## Crystals of space group P-3m1: calculated elastic constant C13, transverse speed of sound and Fermi velocity

Collected here are the elastic constant C13, transverse speed of sound and Fermi velocity of 11 crystals of space group P-3m1. None of the values is taken from experiment, since each was obtained in a PBEsol calculation with VASP.

```
crystal	C13 (GPa)	transverse speed of sound (km/s)	mean Fermi velocity (×10⁵ m/s)
Zr2PC	125.0	3.37	3.18
NiRu2	140.2	3.55	3.64
Co2Cu	103.2	3.16	3.69
Ta2Mo	192.0	2.10	4.78
BaSi2	35.1	2.96	5.86
WMoN2	243.0	4.41	7.39
AlCu2Ag	88.9	2.37	8.19
CdNiSn2	52.9	2.11	8.32
CuAgGe2	64.0	1.90	9.23
CuAuGe2	74.6	1.71	10.25
Ag2AuSn	86.1	1.38	11.25
```

Of all the crystals listed, WMoN2 shows the highest transverse speed of sound (4.41 km/s) and Ag2AuSn the lowest (1.38 km/s). As a rule, though not without exceptions, the crystals with a higher transverse speed of sound are those with a lower Fermi velocity.

Not all crystals follow the trend, as WMoN2 and Co2Cu show. The transverse speed of sound is higher for WMoN2 (4.41 km/s versus 3.16 km/s), but the Fermi velocity of WMoN2, 7.39 ×10⁵ m/s, is higher than that of Co2Cu, 3.69 ×10⁵ m/s. In the results for AlCu2Ag and Ta2Mo, the expected ordering is broken once more, as the Fermi velocity of AlCu2Ag, 8.19 ×10⁵ m/s, is higher than the 4.78 ×10⁵ m/s of Ta2Mo, even though AlCu2Ag has the higher transverse speed of sound, with 2.37 km/s compared with 2.10 km/s. The mean transverse speed of sound amounts to 1.88 km/s among the 3 crystals that contain silver and to 2.92 km/s among the remaining ones.